## Crystals of space group P-4m2 that contain palladium: lattice parameter c, shear modulus and bulk modulus

The table lists 8 crystals of space group P-4m2 that contain palladium with their lattice parameter c, shear modulus and bulk modulus. Every value comes from my EAM calculations in LAMMPS.

```json
[
  {"crystal": "FeCo2Ni4Pd", "c (Å)": 7.1324, "shear modulus (GPa)": 61.8, "bulk modulus (GPa)": 161},
  {"crystal": "Fe3Pd3Pt2", "c (Å)": 7.4705, "shear modulus (GPa)": 59.0, "bulk modulus (GPa)": 215},
  {"crystal": "FeCo3Ni3Pd", "c (Å)": 7.1477, "shear modulus (GPa)": 58.8, "bulk modulus (GPa)": 161},
  {"crystal": "Fe2Co3Pd3", "c (Å)": 7.4300, "shear modulus (GPa)": 54.0, "bulk modulus (GPa)": 177},
  {"crystal": "AlFeCo3Pd3", "c (Å)": 7.4903, "shear modulus (GPa)": 50.1, "bulk modulus (GPa)": 158},
  {"crystal": "Co3Pd3PtW", "c (Å)": 7.6828, "shear modulus (GPa)": 47.9, "bulk modulus (GPa)": 224},
  {"crystal": "AlFeCu3Pd3", "c (Å)": 7.5431, "shear modulus (GPa)": 37.0, "bulk modulus (GPa)": 138},
  {"crystal": "Mg3Au8Pd", "c (Å)": 7.5803, "shear modulus (GPa)": 32.0, "bulk modulus (GPa)": 121}
]
```

- The spread in lattice parameter c is set by Co3Pd3PtW, at 7.6828 Å, and FeCo2Ni4Pd, at 7.1324 Å.
- Where the shear modulus is higher, the lattice parameter c is mostly smaller.
- Compare Fe3Pd3Pt2 with FeCo3Ni3Pd. The shear modulus of Fe3Pd3Pt2 is 59.0 GPa, that of FeCo3Ni3Pd 58.8 GPa, but the lattice parameter c of Fe3Pd3Pt2, 7.4705 Å, is larger than that of FeCo3Ni3Pd, 7.1477 Å.

Whether all these crystals can be made is not something these calculations reveal, and some of them exist only on paper.